### Computed values of maximum zone-centre phonon frequency without LO shift, transverse speed of sound and minimum direct gap for crystals of three elements

This table contains 10 crystals of three elements together with their maximum zone-centre phonon frequency without LO shift, transverse speed of sound and minimum direct gap. None of the values were taken from elsewhere, since I calculated all of them with PBEsol in the unnamed plane-wave code.

```
crystal           max. phonon at Γ, no LO shift (cm⁻¹)  transverse speed of sound (km/s)  minimum direct gap (eV)
InTlTe2 (I4/mcm)                                182.38                               1.4                      0.4
MgHg2S3 (Imm2)                                  344.06                               1.7                      0.5
YTaO4 (Pmn2_1)                                  953.06                               2.1                      4.5
Zn3CdO4 (P-4m2)                                 521.22                               2.3                      0.2
Sr2Nb2O7 (C2/m)                                 851.89                               2.4                      4.2
Ba2SrS3 (Immm)                                  211.61                               2.6                      2.2
NaTaO3 (R3c)                                    938.45                               3.1                      2.8
MgGeS3 (R-3)                                    365.48                               3.1                      1.0
Ga2InN3 (Imm2)                                  649.56                               3.6                      0.7
HfSi7C8 (Pm)                                    880.11                               5.3                      1.8
```

Of all the crystals in the table, YTaO4 has the largest minimum direct gap (4.5 eV) and Zn3CdO4 the smallest (0.2 eV). When I compared the maximum zone-centre phonon frequency without LO shift with the minimum direct gap, a higher maximum zone-centre phonon frequency without LO shift was most of the time linked to a larger minimum direct gap.

For Zn3CdO4 and Ba2SrS3, the relation is reversed. The maximum zone-centre phonon frequency without LO shift of Zn3CdO4 is higher (521.22 cm⁻¹ against 211.61 cm⁻¹), but its minimum direct gap is smaller (0.2 eV against 2.2 eV). I split the table into the 4 crystals that contain oxygen and the rest. The first group has a mean minimum direct gap of 2.9 eV, the second one of 1.1 eV.